Calculated mean nearest-neighbour distance and surface energy are given below for 19 films that contain silicon. All values were obtained with SevenNet-l3i5 using SevenNet.

| crystal | crystal structure | film | mean nearest-neighbour distance (Å) | surface energy (J/m²) |
|---|---|---|---|---|
| MgSiN2(100) | Pna2_1 | 13.3 Å | 1.80 | 1.898 |
| MoSi2C3(010) | Imm2 | 19.2 Å | 1.89 | 1.715 |
| CoNiSiGe(010) | Pmc2_1 | 5.7 Å | 2.23 | 1.685 |
| CoSi2(111) | fluorite | 12.3 Å | 2.30 | 1.344 |
| NiRu2Si6(100) | Immm | 5.8 Å | 2.35 | 1.457 |
| NiPdSiGe(010) | Pmn2_1 | 17.2 Å | 2.39 | 0.982 |
| FeCo2Si(110) | Heusler | 5.9 Å | 2.39 | 1.928 |
| CoRuSi2Sb2(11-20) | R3m | 6.2 Å | 2.41 | 0.849 |
| IrSi(001) | P2_13 | 4.7 Å | 2.41 | 0.914 |
| Pt2SiGe(010) | P2_1/m | 3.6 Å | 2.42 | 0.827 |
| PtSi(010) | Pnma | 5.5 Å | 2.42 | 1.350 |
| ThCoSi3(100) | I4mm | 12.4 Å | 2.42 | 1.152 |
| LaRu2Si2(101) | I4/mmm | 3.9 Å | 2.46 | 1.994 |
| Cu2SiTe3(100) | Imm2 | 4.2 Å | 2.51 | 0.255 |
| CrWSi4(100) | C2/m | 3.8 Å | 2.53 | 1.197 |
| ZrTiSi2(010) | Pmc2_1 | 10.3 Å | 2.53 | 2.046 |
| W2Si3Ge(010) | Amm2 | 4.6 Å | 2.61 | 1.226 |
| WSi2(001) | I4/mmm | 15.6 Å | 2.63 | 1.825 |
| NbWSi4(100) | C2/m | 12.1 Å | 2.63 | 1.611 |

In this table there is no clear relation between the surface energy and the mean nearest-neighbour distance. In terms of surface energy, ZrTiSi2(010) comes top with 2.046 J/m² and Cu2SiTe3(100) bottom with 0.255 J/m². MgSiN2(100) and FeCo2Si(110) have almost the same surface energy (1.898 J/m² and 1.928 J/m²) but clearly different values of mean nearest-neighbour distance (1.80 Å and 2.39 Å).